Each row is one of 6 crystals of space group R32, with its minimum direct gap, lattice parameter a and effective electron mass as calculated with r2SCAN in the unnamed code.

```
crystal    minimum direct gap (eV)   a (Å)  electron mass (mₑ)
BaSc2SnO6                     1.86  5.6817                0.45
ZnSnO3                        1.97  5.2635                0.22
BaSc2TiO6                     2.61  5.6115                1.14
RbLiTa2O6                     2.80  5.5904                0.49
ScGaO3                        4.66  5.1508                0.50
LaLuAl2O6                     5.46  5.3032                1.54
```

There's a trend here: go to a larger minimum direct gap and the effective electron mass tends to be larger too. Take ZnSnO3 and BaSc2SnO6, though. The minimum direct gap of ZnSnO3 is larger, 1.97 eV to 1.86 eV, but its effective electron mass, at 0.22 mₑ, is smaller than the 0.45 mₑ of BaSc2SnO6.